In this example, VASP 6.6.1 and r2SCAN were used to calculate the maximum gap near the Fermi level, distance to the site's neighbours and change in volume per atom for 11 point defects in crystals that contain indium, and the results are collected in the table below.

| crystal | crystal structure | defect | max. gap near the Fermi level (eV) | mean distance to neighbours (Å) | change in volume (%) |
|---|---|---|---|---|---|
| In5As4P | Cm | 10% Zn | 0.39 | 2.45 | -2.681 |
| Ga2In3P5 | I-4m2 | 10% Te | 1.00 | 2.78 | 4.538 |
| AlIn3N4 | Pm | Ga-doped, cell of 32 atoms | 0.66 | 2.00 | 0.571 |
| Al2InN3 | P3m1 | 25% Sn | 1.55 | 2.09 | 0.408 |
| In5As2P3 | Cm | 16.7% Si | 0.59 | 2.57 | -0.215 |
| Ga3InAs4 | P-43m | 6.25% Si | 0.54 | 2.43 | -0.218 |
| In4As3P | Cm | 16.7% Si | 0.27 | 2.58 | -0.388 |
| Sc3InN4 | P2/c | Hg-doped, cell of 32 atoms | 1.28 | 2.40 | 0.700 |
| GaInAsP | I2_12_12_1 | 12.5% Cd | 0.92 | 2.59 | -0.191 |
| InTlTe2 | I4/mcm | 12.5% Pb | 0.49 | 3.02 | 0.507 |
| InCu7O4 | C2/m | 8.33% N | 0.30 | 1.83 | -1.891 |

One trend stands out: when the change in volume per atom is larger, the maximum gap near the Fermi level is in most cases larger too. Not every pair follows it. Compare Ga2In3P5 with 10% Te and Al2InN3 with 25% Sn: the change in volume per atom of Ga2In3P5 with 10% Te is 4.538 %, that of Al2InN3 with 25% Sn is 0.408 %, but for the maximum gap near the Fermi level we find 1.00 eV for Ga2In3P5 with 10% Te and 1.55 eV for Al2InN3 with 25% Sn, so the maximum gap near the Fermi level of Ga2In3P5 with 10% Te is smaller. Likewise, comparing In4As3P with 16.7% Si and In5As4P with 10% Zn shows that the tendency does not always hold. The change in volume per atom is larger for In4As3P with 16.7% Si (-0.388 %) than for In5As4P with 10% Zn (-2.681 %), but the maximum gap near the Fermi level is smaller for In4As3P with 16.7% Si (0.27 eV) than for In5As4P with 10% Zn (0.39 eV). Among these crystals, Al2InN3 with 25% Sn has the largest maximum gap near the Fermi level (1.55 eV). The smallest value, 0.27 eV, is found for In4As3P with 16.7% Si. If we average separately, the 3 crystals that contain nitrogen reach a mean maximum gap near the Fermi level of 1.16 eV, and the rest reach 0.56 eV.